# Calculated surface energy and mean nearest-neighbour distance for films that contain cadmium

For 6 films that contain cadmium, the surface energy and mean nearest-neighbour distance were calculated with CHGNet 0.3.0+D3(BJ), using the chgnet package, and are collected in the following table.

```
crystal         crystal structure    film  surface energy (J/m²)  mean nearest-neighbour distance (Å)
MgZn2CdO4(010)               Amm2   4.0 Å                    2.2                                 1.97
Cd2SnO4(010)                 Pbam   5.0 Å                    1.0                                 2.11
CdZnS2(11-20)                P3m1   8.0 Å                    0.4                                 2.35
CdS(10-10)               wurtzite  10.7 Å                    0.4                                 2.51
CdS2(001)                    Pa-3  12.6 Å                    0.4                                 2.29
CdSe2O5(001)                 C2/c  10.4 Å                    0.3                                 1.78
```

- In this table, the mean nearest-neighbour distance does not follow the surface energy in any clear way.
- Of all crystals listed, MgZn2CdO4(010) has the highest surface energy, at 2.2 J/m², and CdSe2O5(001) the lowest, at 0.3 J/m².
- The mean surface energy is 0.4 J/m² among the 3 crystals that contain sulfur and 1.2 J/m² among the others.